Mean nearest-neighbour distance and density of states near the Fermi level computed for films that contain cobalt

What follows is a table of mean nearest-neighbour distance and density of states near the Fermi level for 9 films that contain cobalt, computed with PBEsol in VASP 6.6.1.

```
crystal	crystal structure	film	mean nearest-neighbour distance (Å)	DOS within 0.2 eV of the Fermi level (states/eV per atom)
CoNiB2(100)	C2/m	10.8 Å	1.93	0.555
CoNi3Si4(010)	Pmc2_1	11.3 Å	2.24	0.425
AlCo2Si2(11-20)	P-3m1	3.9 Å	2.30	0.657
CoNiGe2(010)	Pmn2_1	10.5 Å	2.33	0.801
Co4Rh(010)	Immm	7.0 Å	2.39	1.311
Al3CoNi(010)	Imm2	7.3 Å	2.41	0.726
CoMo2(101)	I4/mcm	5.5 Å	2.41	1.379
Al3CoNiCu(010)	Amm2	8.2 Å	2.44	0.486
Al5Co(001)	P2/m	19.4 Å	2.58	0.496
```

CoMo2(101) has the highest density of states near the Fermi level in the table, at 1.379 states/eV per atom. The lowest density of states near the Fermi level belongs to CoNi3Si4(010), at 0.425 states/eV per atom. Knowing the density of states near the Fermi level of a crystal here tells you little about its mean nearest-neighbour distance. Averaged over the 5 crystals that contain nickel, the density of states near the Fermi level is 0.599 states/eV per atom. For the remaining crystals the mean is 0.961 states/eV per atom.